For each of 8 crystals that contain cadmium, the density, Young's modulus and mean nearest-neighbour distance given in the table were obtained from SevenNet-l3i5 calculations carried out with SevenNet 0.13.0.

<table>
<tr><th>crystal</th><th>density (g/cm³)</th><th>Young's modulus (GPa)</th><th>mean nearest-neighbour distance (Å)</th></tr>
<tr><td>Cd3SiO (Pm-3m)</td><td>6.7</td><td>27.5</td><td>2.4710</td></tr>
<tr><td>MgZnCd4N4 (P4/nmm)</td><td>6.4</td><td>68.1</td><td>2.1110</td></tr>
<tr><td>MgZnCdO3 (P-3m1)</td><td>6.2</td><td>151.2</td><td>2.1919</td></tr>
<tr><td>Ba2MnCdO4 (P4/mmm)</td><td>5.9</td><td>80.6</td><td>2.2452</td></tr>
<tr><td>Mg3CdHg2Te6 (Pm)</td><td>5.2</td><td>30.1</td><td>2.8358</td></tr>
<tr><td>Ti2MnCdO6 (R-3)</td><td>5.1</td><td>131.3</td><td>1.9515</td></tr>
<tr><td>Cr2CdS4 (spinel)</td><td>4.2</td><td>72.0</td><td>2.4400</td></tr>
<tr><td>MgZnCdS3 (Cmc2_1)</td><td>3.6</td><td>53.1</td><td>2.4306</td></tr>
</table>

Among the crystals in the table, MgZnCdO3 has the highest Young's modulus, at 151.2 GPa, and Cd3SiO has the lowest Young's modulus, at 27.5 GPa. In the majority of cases, the crystals of higher Young's modulus are those of smaller mean nearest-neighbour distance. An exception is Ba2MnCdO4. Its Young's modulus (80.6 GPa) is higher than that of MgZnCd4N4 (68.1 GPa), yet its mean nearest-neighbour distance, 2.2452 Å, is larger than the 2.1110 Å of MgZnCd4N4. Averaged over the 4 crystals that contain oxygen, the Young's modulus is 97.7 GPa. The remaining crystals average 55.8 GPa.